Density of states near the Fermi level, change in volume per atom and distance to the site's neighbours for a set of point defects in crystals that contain nitrogen

The following table gives density of states near the Fermi level, change in volume per atom and distance to the site's neighbours for each of 8 point defects in crystals that contain nitrogen, as calculated at the PBE level in Quantum ESPRESSO.

```
crystal,crystal structure,defect,DOS within 0.4 eV of the Fermi level (states/eV per atom),change in volume (%),mean distance to neighbours (Å)
Ta2Nb3N5,P-6m2,20% O,0.3,0.9,2.301
TiNb3N4,P-6m2,25% C,0.5,1.5,2.232
Zr3NbN4,I4/mmm,12.5% O,0.4,0.3,2.323
Zr2Hf5N7,R-3m,20% Pb,0.2,13.8,3.121
TiNb2CN2,I4mm,25% O,0.4,0.7,2.256
TaN,NiAs type,"P-doped, cell of 36 atoms",0.2,2.9,2.354
Hf3Ti2N5,R-3m,20% C,0.4,1.5,2.266
MoN,WC type,25% W,0.6,0.5,2.178
```

When the crystals are compared pairwise, the one with the larger distance to the site's neighbours mostly has the lower density of states near the Fermi level. An exception is found in Zr3NbN4 with 12.5% O and Ta2Nb3N5 with 20% O. The distance to the site's neighbours is 2.323 Å for Zr3NbN4 with 12.5% O and 2.301 Å for Ta2Nb3N5 with 20% O, so Zr3NbN4 with 12.5% O has the larger distance to the site's neighbours, while its density of states near the Fermi level, 0.4 states/eV per atom, is higher than that of Ta2Nb3N5 with 20% O, 0.3 states/eV per atom. Although Zr3NbN4 with 12.5% O and P-doped TaN are very close in distance to the site's neighbours, at 2.323 Å and 2.354 Å, their values of the density of states near the Fermi level, 0.4 states/eV per atom and 0.2 states/eV per atom, are clearly apart.